Density, formation energy and mean nearest-neighbour distance: calculated values for crystals of space group P-6m2

The table lists the density, formation energy and mean nearest-neighbour distance of 7 crystals of space group P-6m2, calculated with WC in SIESTA 5.4.2. The mean atomic mass is obtained from the formula alone and is not an outcome of the calculations.

| crystal | density (g/cm³) | formation energy (eV/atom) | mean atomic mass (u) | mean nearest-neighbour distance (Å) |
|---|---|---|---|---|
| AlSb2P3 | 4.0 | 0.1650 | 60.57 | 2.58 |
| GaSb2P3 | 4.5 | 0.2443 | 67.69 | 2.63 |
| InSb2P3 | 4.7 | 0.2264 | 75.21 | 2.67 |
| La2Be3As4 | 4.7 | -0.5027 | 67.17 | 2.37 |
| TlSb2P3 | 5.3 | 0.3221 | 90.14 | 2.58 |
| Co7Si4 | 7.2 | -0.4083 | 47.72 | 2.27 |
| Hf6AlSiC4 | 11.1 | -0.9392 | 97.84 | 2.36 |

In most of the table, where the formation energy is higher, the mean nearest-neighbour distance is larger as well. The tendency does not hold for TlSb2P3 and InSb2P3. The formation energy of TlSb2P3, 0.3221 eV/atom, is higher than that of InSb2P3, 0.2264 eV/atom, but its mean nearest-neighbour distance, 2.58 Å, is smaller than the 2.67 Å of InSb2P3. Replacing one element by the element below it in the same group does not shift the mean nearest-neighbour distance in a fixed direction: AlSb2P3 2.58 Å, GaSb2P3 2.63 Å, InSb2P3 2.67 Å, TlSb2P3 2.58 Å.